**Computed band gaps for a set of crystals of space group P-3m1 that contain oxygen**

Below we give the band gaps for 17 crystals of space group P-3m1 that contain oxygen, as calculated with PBEsol in FLEUR MaX-R8.1. The mean atomic mass column reflects the composition only and is not a result of the calculations.

```
crystal     mean atomic mass (u)  band gap (eV)
Gd2SeO2                    85.09          1.286
BaSr2Hf3O9                 66.14          3.656
ZrPb2O6                    66.85          0.149
Hf4Al2CO                   99.49          0.000
Sc2O3                      27.58          3.427
Ce2O3                      65.65          0.000
Sr2NiPtO6                  52.50          0.789
BaSr2Ti3O9                 40.01          1.818
Eu3SO2                     86.66          0.000
ZnCd5O6                    60.29          0.000
ScAlCu2O4                  32.88          1.874
La2SO2                     68.38          2.968
Bi2SO2                     96.40          1.631
Cd3SO2                     66.88          0.000
Li2CrO2                    19.57          0.000
HfSn2O6                    56.88          1.484
Li2MnO2                    20.16          0.971
```

The band gap separates BaSr2Hf3O9 (3.656 eV) from ZrPb2O6 (0.149 eV), even though their mean atomic mass nearly matches (66.14 u and 66.85 u). The entries do not reveal a consistent dependence of the band gap on the mean atomic mass. Averaged over the 3 crystals that contain strontium, the band gap is 2.088 eV. The other crystals give a mean of 0.985 eV.